The rows hold 10 point defects in crystals that contain scandium. Their maximum gap near the Fermi level, distance to the site's neighbours and change in volume per atom are calculated values, obtained with PBEsol in the unnamed plane-wave code.

| crystal | crystal structure | defect | max. gap near the Fermi level (eV) | mean distance to neighbours (Å) | change in volume (%) |
|---|---|---|---|---|---|
| SrSc2O4 | Cmcm | K-doped, cell of 42 atoms | 2.8 | 2.60 | 0.4 |
| Y2ScInN4 | C2/m | Mg-doped, cell of 32 atoms | 0.9 | 2.35 | -0.7 |
| YSc2InN4 | I-4m2 | Zn-doped, −0.75% biaxial strain in the (001) plane, cell of 40 atoms | 0.7 | 2.34 | -0.2 |
| ScTaO4 | P2/c | Ca-doped, cell of 24 atoms | 4.1 | 2.28 | 3.2 |
| ScGaO3 | R3c | 12.5% Sn | 3.0 | 2.18 | 1.4 |
| YScGaN3 | P3m1 | 25% Ge | 0.5 | 2.15 | -0.2 |
| ScAl3O6 | R3 | F-doped, cell of 40 atoms | 5.0 | 2.14 | 1.0 |
| MgSc2GeO6 | P2_1/c | N-doped, cell of 40 atoms | 3.0 | 2.11 | 0.8 |
| LaSc2RuO6 | R3 | 12.5% Zr | 1.4 | 2.11 | 0.6 |
| Sc2GaInN4 | R-3m | Si-doped, cell of 32 atoms | 1.5 | 2.03 | -1.3 |

- At the top for maximum gap near the Fermi level stands F-doped ScAl3O6, with 5.0 eV. At the bottom stands YScGaN3 with 25% Ge, with 0.5 eV.
- Sort the rows by change in volume per atom, and the maximum gap near the Fermi level mostly rises along with it.
- Compare Zn-doped YSc2InN4 with Si-doped Sc2GaInN4. The change in volume per atom is -0.2 % for Zn-doped YSc2InN4 and -1.3 % for Si-doped Sc2GaInN4. The maximum gap near the Fermi level is 0.7 eV and 1.5 eV. So Zn-doped YSc2InN4 has the larger change in volume per atom and yet the smaller maximum gap near the Fermi level.
- Averaged over the 6 crystals that contain oxygen, the maximum gap near the Fermi level is 3.2 eV. Over all other crystals it is 0.9 eV.